# Results for crystals of space group Pm that contain bismuth: lattice parameter b, volume per atom and band gap

The values below were calculated, not measured. They cover lattice parameter b, volume per atom and band gap for 6 crystals of space group Pm that contain bismuth and were obtained with vdW-DF-C09 in SIESTA 5.4.2.

```
crystal     b (Å)  volume per atom (Å³)  band gap (eV)
FeMoBiP     3.222                 16.64           0.00
InAg7AuBi   3.908                 19.34           0.00
Bi4SeS3Cl4  4.027                 25.53           1.57
Bi4SeS5     4.064                 26.21           0.35
Bi4Se3SCl4  4.030                 26.65           1.56
Bi4Se5S     4.158                 28.40           0.29
```

At the top of the range in lattice parameter b stood Bi4Se5S with 4.158 Å, and at the bottom FeMoBiP with 3.222 Å. On the whole, a larger volume per atom went with a larger lattice parameter b in this table. The comparison of Bi4Se3SCl4 with Bi4SeS5 ran the other way. With 26.65 Å³ against 26.21 Å³, Bi4Se3SCl4 had the larger volume per atom, yet its lattice parameter b of 4.030 Å was smaller than the 4.064 Å of Bi4SeS5.